## Minimum direct gap and mean nearest-neighbour distance of crystals that contain oxygen

Calculations with PBEsol in SIESTA 5.4.2 give the minimum direct gap and mean nearest-neighbour distance shown here. The set holds 15 crystals that contain oxygen. Unlike the other values, the mean atomic mass is not computed. It is read off the formula.

| crystal | structure | mean atomic mass (u) | minimum direct gap (eV) | mean nearest-neighbour distance (Å) |
|---|---|---|---|---|
| MgZr2O5 | Cmcm | 35.8 | 4.376 | 2.03 |
| Na2SiO3 | Cmc2_1 | 20.3 | 4.230 | 1.85 |
| Zr2HfGeO8 | I-42m | 46.8 | 4.191 | 1.96 |
| ZrO2 | fluorite | 41.1 | 3.696 | 2.20 |
| SrZrO3 | cubic perovskite | 45.4 | 3.526 | 2.24 |
| BaSrZr2O6 | Amm2 | 50.3 | 3.418 | 2.23 |
| BaLaInO4 | I4mm | 65.0 | 3.379 | 2.22 |
| Mg3ZnO4 | Pm-3m | 25.3 | 3.293 | 2.12 |
| Na2GeO3 | Cmc2_1 | 27.8 | 3.168 | 1.95 |
| SrZr2PbO6 | P4/mmm | 57.3 | 3.058 | 2.23 |
| HfTi3O8 | Cm | 37.5 | 2.984 | 1.88 |
| Li3GaO3 | R32 | 19.8 | 2.120 | 1.82 |
| TiSn3O8 | C222 | 44.3 | 2.115 | 2.01 |
| ZnRh2O4 | spinel | 47.9 | 0.861 | 2.01 |
| ZnCdSnO4 | Pmma | 51.5 | 0.491 | 2.04 |

The largest mean nearest-neighbour distance belongs to SrZrO3 (2.24 Å). The smallest mean nearest-neighbour distance belongs to Li3GaO3 (1.82 Å). Crystals with a larger mean nearest-neighbour distance mostly have a higher mean atomic mass as well. The trend is not strict. One exception is Mg3ZnO4 compared with Zr2HfGeO8. The mean nearest-neighbour distance of Mg3ZnO4 is larger (2.12 Å against 1.96 Å). Its mean atomic mass, 25.3 u, is still lower than the 46.8 u of Zr2HfGeO8. A similar mean nearest-neighbour distance does not mean a similar mean atomic mass. Zr2HfGeO8 and Na2GeO3 show this: 1.96 Å and 1.95 Å, but 46.8 u and 27.8 u. Calculations of this kind do not show whether all of these crystals can be made. Some exist only on paper.